## Fermi velocity and density of states near the Fermi level of crystals of three elements: calculated values

Calculations with WC in FLEUR MaX-R8.1 were made for 9 crystals of three elements, and the Fermi velocity and density of states near the Fermi level obtained from them are listed below. The atomic positions and cells had been relaxed with PBEsol before the present calculations were made. The mean atomic mass was derived from the formula of each crystal rather than from the calculations.

| crystal | structure | mean atomic mass (u) | mean Fermi velocity (×10⁵ m/s) | DOS within 0.2 eV of the Fermi level (states/eV per atom) |
|---|---|---|---|---|
| MnFe2Co | P3m1 | 56.4 | 2.80 | 1.316 |
| NbAlCo2 | P4/mmm | 59.4 | 3.96 | 0.710 |
| NbVC2 | P-6m2 | 42.0 | 4.33 | 0.589 |
| ZrNi2Sn | Heusler | 81.8 | 3.70 | 0.575 |
| TiNbSi2 | Cmmm | 49.2 | 4.25 | 0.533 |
| Al2CoCu | Heusler | 44.1 | 5.62 | 0.508 |
| In2TeS | R-3m | 97.3 | 7.49 | 0.472 |
| Ca2GaSn | Amm2 | 67.1 | 4.36 | 0.321 |
| Hg2AsCl | P3m1 | 127.9 | 6.72 | 0.279 |

The values of the density of states near the Fermi level spanned the range between Hg2AsCl, with 0.279 states/eV per atom, and MnFe2Co, with 1.316 states/eV per atom. As a tendency, the Fermi velocity decreased across the table as the density of states near the Fermi level increased. An exception was found in NbAlCo2 and ZrNi2Sn. Although the density of states near the Fermi level was higher for NbAlCo2 (0.710 states/eV per atom) than for ZrNi2Sn (0.575 states/eV per atom), the Fermi velocity of NbAlCo2 was higher: 3.96 ×10⁵ m/s against 3.70 ×10⁵ m/s.